### Volume per atom and effective hole mass of crystals of space group P1, a worked exercise

The volume per atom and effective hole mass of 8 crystals of space group P1 appear in the table that follows. They come from calculations with PBEsol, carried out in VASP 6.6.1.

| crystal | volume per atom (Å³) | hole mass (mₑ) |
|---|---|---|
| Li2SnS2O | 17.9 | 1.150 |
| AlGa3In4As4P4 | 24.0 | 0.104 |
| MgZnCd2TeSe3 | 27.6 | 0.238 |
| YSc2GaN4 | 11.8 | 0.404 |
| Na2Ga2Si3GeO12 | 10.8 | 3.229 |
| ZnCd2HgS4 | 23.4 | 0.274 |
| Si3GeAs4O2 | 20.0 | 0.537 |
| Si22GeSn | 20.7 | 0.208 |

Looking down the volume per atom column, the values run from 10.8 Å³ for Na2Ga2Si3GeO12 up to 27.6 Å³ for MgZnCd2TeSe3. As a general tendency, where the effective hole mass is larger, the volume per atom is smaller. This does not hold for every pair. Although the effective hole mass of Li2SnS2O (1.150 mₑ) is larger than that of YSc2GaN4 (0.404 mₑ), the volume per atom of Li2SnS2O is larger: 17.9 Å³ against 11.8 Å³. If we group together the 3 crystals that contain gallium, their volumes per atom average 15.5 Å³. The other crystals average 21.9 Å³.